**Results for crystals of four elements: maximum zone-centre phonon frequency without LO shift and Debye temperature**

The table below lists the maximum zone-centre phonon frequency without LO shift and Debye temperature of 11 crystals of four elements, calculated with PBEsol in VASP.

| crystal | structure | max. phonon at Γ, no LO shift (cm⁻¹) | elastic Debye temperature (K) |
|---|---|---|---|
| Cd2HgTe2S | P3m1 | 244.6 | 158.5 |
| Zn3HgSe2S2 | Pmm2 | 302.5 | 249.3 |
| SrLiGaP2 | I-4m2 | 442.0 | 334.9 |
| Al4Sb2AsP | Pm | 403.6 | 342.4 |
| Y2AlInN4 | P3m1 | 743.1 | 370.9 |
| NiPtSiGe | Pmc2_1 | 394.4 | 379.1 |
| AlInCu2O4 | P-3m1 | 753.3 | 421.0 |
| Sr2LuFeO6 | Fm-3m | 776.1 | 477.0 |
| NaTi2BiO6 | Fm-3m | 868.5 | 582.2 |
| Li2TaNbO6 | R-3 | 890.2 | 610.1 |
| Zr2HfCN2 | P-3m1 | 599.3 | 626.8 |

In general, the Debye temperature is higher where the maximum zone-centre phonon frequency without LO shift is higher, with some exceptions. The tendency does not hold for Sr2LuFeO6 and Zr2HfCN2: with 776.1 cm⁻¹ the maximum zone-centre phonon frequency without LO shift of Sr2LuFeO6 is higher than the 599.3 cm⁻¹ of Zr2HfCN2, while the Debye temperature of Sr2LuFeO6, 477.0 K, is lower than that of Zr2HfCN2, 626.8 K. Among the crystals in the table, 4 contain oxygen. Their mean Debye temperature is 522.6 K, while that of the rest is 351.7 K. Whether all of these crystals can actually be prepared is not determined by the calculations, and several of them exist only on paper.